Crystals that contain tin and their densities of states near the Fermi level

Using Quantum ESPRESSO at the LDA level, we obtain the densities of states near the Fermi level for 10 crystals that contain tin. The table below summarizes them. We take the crystal structures from relaxations carried out beforehand with PBEsol. We derive the mean atomic mass from the formula alone, not from the calculations.

```json
[
  {"crystal": "Pd3Sn (Pmmn)", "DOS within 0.2 eV of the Fermi level (states/eV per atom)": 0.371, "mean atomic mass (u)": 109},
  {"crystal": "NbFeSn2O6 (P4/mmm)", "DOS within 0.2 eV of the Fermi level (states/eV per atom)": 0.339, "mean atomic mass (u)": 48},
  {"crystal": "SiSnSe (P4/nmm)", "DOS within 0.2 eV of the Fermi level (states/eV per atom)": 0.288, "mean atomic mass (u)": 75},
  {"crystal": "Ag3Sn (Pmmn)", "DOS within 0.2 eV of the Fermi level (states/eV per atom)": 0.264, "mean atomic mass (u)": 111},
  {"crystal": "Ge2SnPb (P-4m2)", "DOS within 0.2 eV of the Fermi level (states/eV per atom)": 0.118, "mean atomic mass (u)": 118},
  {"crystal": "CdSnSb2 (P3m1)", "DOS within 0.2 eV of the Fermi level (states/eV per atom)": 0.274, "mean atomic mass (u)": 119},
  {"crystal": "SiSn (R3m)", "DOS within 0.2 eV of the Fermi level (states/eV per atom)": 0.133, "mean atomic mass (u)": 73},
  {"crystal": "Cu2SnPbTe4 (I-4)", "DOS within 0.2 eV of the Fermi level (states/eV per atom)": 0.478, "mean atomic mass (u)": 120},
  {"crystal": "GeSn2C (P3m1)", "DOS within 0.2 eV of the Fermi level (states/eV per atom)": 0.197, "mean atomic mass (u)": 81},
  {"crystal": "Li4SiSnP4 (Amm2)", "DOS within 0.2 eV of the Fermi level (states/eV per atom)": 0.224, "mean atomic mass (u)": 30}
]
```

Knowing the density of states near the Fermi level of a crystal in this table tells little about its mean atomic mass. Cu2SnPbTe4 shows the highest density of states near the Fermi level in the table (0.478 states/eV per atom), while Ge2SnPb shows the lowest (0.118 states/eV per atom).